Effective hole mass, effective electron mass and band gap computed for crystals of three elements

The effective hole mass, effective electron mass and band gap given here for 9 crystals of three elements are results of PBEsol calculations carried out with Quantum ESPRESSO 7.5. The calculations were based on structures previously relaxed with LDA.

```
crystal,structure,hole mass (mₑ),electron mass (mₑ),band gap (eV)
LiAlO2,R-3m,1.70,0.54,6.718
Mg3ZnS4,P3m1,0.59,0.23,2.731
Tl2TeCl6,Fm-3m,7.04,0.43,2.186
Mg3ZnO4,P3m1,1.00,0.31,2.152
Mg3ZnSe4,P3m1,0.43,0.16,1.955
ScInN2,R-3m,0.40,0.71,1.846
Ga4InN5,R3m,0.43,0.12,0.724
ScIn5N6,P31m,0.37,0.13,0.721
Al2SbAs,R3m,0.20,0.11,0.555
```

A tendency is seen for the band gap to be larger in crystals whose effective hole mass is larger. This does not hold for Tl2TeCl6 and LiAlO2. The effective hole mass of Tl2TeCl6 is larger, 7.04 mₑ against 1.70 mₑ, while its band gap is smaller, 2.186 eV against 6.718 eV. In the series Mg3ZnO4 1.00 mₑ, Mg3ZnS4 0.59 mₑ, Mg3ZnSe4 0.43 mₑ, one element moves down its group at each step, and the effective hole mass falls each time.